## Crystals of three elements: density and volume per atom

The following table holds calculated values. It gives the density and volume per atom for 8 crystals of three elements. The calculations used MACE-MPA-0 in MACE. The mean atomic mass is fixed by the composition. It was not calculated.

```
crystal	structure	density (g/cm³)	volume per atom (Å³)	mean atomic mass (u)
ZnSO4	F-43m	2.17	20.57	27
HfTiO4	Pmn2_1	4.18	19.23	48
ScRhSe	half-Heusler	6.60	19.03	76
BaPbO3	cubic perovskite	7.91	16.48	79
AlNiAg3	Cm	8.45	16.09	82
TiFe6Ge6	P6/mmm	7.75	13.49	63
CoNiPd2	R3m	10.23	13.41	83
Ta2CoO6	P4_2/mnm	8.07	11.82	57
```

ZnSO4 has the largest volume per atom in the table, at 20.57 Å³. Ta2CoO6 has the smallest, at 11.82 Å³. In most cases, the crystal with the higher density has the smaller volume per atom. BaPbO3 and TiFe6Ge6 go against this tendency. The density of BaPbO3 is higher, at 7.91 g/cm³ against 7.75 g/cm³. Yet its volume per atom is larger, at 16.48 Å³ against 13.49 Å³. The density of a crystal follows from two quantities. These are the mean atomic mass and the volume per atom. Their ratio, in u per Å³, times 1.6605 gives g/cm³.